Calculated change in volume per atom and distance to the site's neighbours for point defects in crystals that contain selenium

This table holds change in volume per atom and distance to the site's neighbours for 10 point defects in crystals that contain selenium, each obtained from PBE calculations run in CP2K 2026.2.

```
crystal      crystal structure                                                                defect  change in volume (%)  mean distance to neighbours (Å)
Zr2SeC                    R-3m                                             W-doped, cell of 28 atoms                 −1.16                           2.1416
Ir2Se3                    Pbcn                                                              6.25% Co                 −0.64                           2.4694
Zn4CdSe5                   R3m                                                                20% As                 −0.33                           2.5118
OsSe2                     Pa-3                                            Bi-doped, cell of 24 atoms                  2.82                           2.6621
HgCdSe2                 Pmn2_1                                                              6.25% Bi                  1.79                           2.8612
PtTeSe                    P3m1                                            In-doped, cell of 27 atoms                  3.20                           2.8645
ZrSe2                   Pca2_1                                             Y-doped, cell of 24 atoms                  1.61                           2.8933
Sn2Pb5Se3S4               Imm2                                                                 25% P                 −1.40                           2.9364
PbSe                 rock salt                                                                25% Ag                 −7.16                           3.0297
Pb3TeSe2                 P-3m1  Bi-doped, −1.5% biaxial strain in the (0001) plane, cell of 24 atoms                  0.07                           3.1943
```

In-doped PtTeSe has the largest change in volume per atom in the table, 3.20 %, and PbSe with 25% Ag the smallest, −7.16 %. Change in volume per atom and distance to the site's neighbours look unrelated across these entries.